The table lists formation energy, degree of spin polarisation near the Fermi level and volume per atom for 13 crystals of space group P2/m, all computed with rev-vdW-DF2 in VASP 6.6.1.

| crystal | formation energy (eV/atom) | degree of spin polarisation (%) | volume per atom (Å³) |
|---|---|---|---|
| NbFeSe4 | -0.53 | 47 | 20.32 |
| ZrVSe4 | -0.98 | 71 | 22.23 |
| NbFeS4 | -0.81 | 46 | 17.47 |
| HfVTe2S2 | -0.89 | 59 | 23.27 |
| VSnSe4 | -0.46 | 28 | 23.09 |
| TaFeTe4 | -0.14 | 34 | 25.70 |
| PtReTe4 | -0.02 | 10 | 25.49 |
| HfVTe4 | -0.54 | 63 | 27.37 |
| TaCrTe4 | -0.22 | 6 | 26.59 |
| NbFeTe2Se2 | -0.36 | 40 | 22.87 |
| TiCrS4 | -1.08 | 69 | 17.63 |
| ZrCrSe4 | -0.86 | 61 | 22.27 |
| FeCuI4 | -0.39 | 30 | 30.24 |

At -0.02 eV/atom, the formation energy of PtReTe4 is the highest here. The formation energy of TiCrS4, -1.08 eV/atom, is the lowest. Crystals with a higher degree of spin polarisation near the Fermi level mostly have a lower formation energy. TaFeTe4 and VSnSe4 go against this: TaFeTe4 has the higher degree of spin polarisation near the Fermi level (34 % vs 28 %), yet its formation energy is higher (-0.14 eV/atom vs -0.46 eV/atom). Mean formation energy: -0.93 eV/atom for the 3 crystals that contain sulfur, -0.45 eV/atom for the others.